# Computed gap between filled and empty levels, maximum atomic spin moment and substitution energy across point defects in crystals that contain oxygen

This table covers 10 point defects in crystals that contain oxygen. Their gap between filled and empty levels, maximum atomic spin moment and substitution energy come from rVV10 calculations run in the unnamed code.

<table>
<tr><th>crystal</th><th>crystal structure</th><th>defect</th><th>gap between filled and empty levels (eV)</th><th>max. spin moment of an atom (μB)</th><th>substitution energy (eV)</th></tr>
<tr><td>MnFeH4O4</td><td>P2/m</td><td>Al-doped, cell of 40 atoms</td><td>0.000</td><td>4.2</td><td>-2.8</td></tr>
<tr><td>CuSiO3</td><td>Pmma</td><td>Ag-doped, cell of 40 atoms</td><td>0.595</td><td>0.7</td><td>1.6</td></tr>
<tr><td>NiO2</td><td>CdI2 type</td><td>Co-doped, cell of 54 atoms</td><td>0.248</td><td>0.7</td><td>-0.5</td></tr>
<tr><td>HgO</td><td>Pnma</td><td>N-doped, cell of 32 atoms</td><td>0.659</td><td>0.6</td><td>3.6</td></tr>
<tr><td>MoO3</td><td>P2_1/m</td><td>N-doped, cell of 32 atoms</td><td>0.846</td><td>0.5</td><td>4.5</td></tr>
<tr><td>SrBi2O4</td><td>C2/m</td><td>P-doped, cell of 28 atoms</td><td>0.409</td><td>0.5</td><td>4.8</td></tr>
<tr><td>CrO3</td><td>Ama2</td><td>N-doped, cell of 32 atoms</td><td>0.581</td><td>0.5</td><td>4.4</td></tr>
<tr><td>PdN2O6</td><td>P2_1/c</td><td>Ge-doped, cell of 36 atoms</td><td>0.196</td><td>0.4</td><td>-1.4</td></tr>
<tr><td>PbO</td><td>Pbcm</td><td>In-doped, cell of 32 atoms</td><td>0.399</td><td>0.1</td><td>0.6</td></tr>
<tr><td>AgNO2</td><td>Imm2</td><td>C-doped, cell of 32 atoms</td><td>0.048</td><td>0.1</td><td>-1.3</td></tr>
</table>

Crystals with a larger gap between filled and empty levels mostly have a higher substitution energy as well. Compare N-doped HgO with P-doped SrBi2O4: the gap between filled and empty levels is 0.659 eV against 0.409 eV, while the substitution energy is 3.6 eV against 4.8 eV, so N-doped HgO has the lower substitution energy despite the larger gap between filled and empty levels. All defects are neutral, with energies given for atoms exchanged with the pure elements.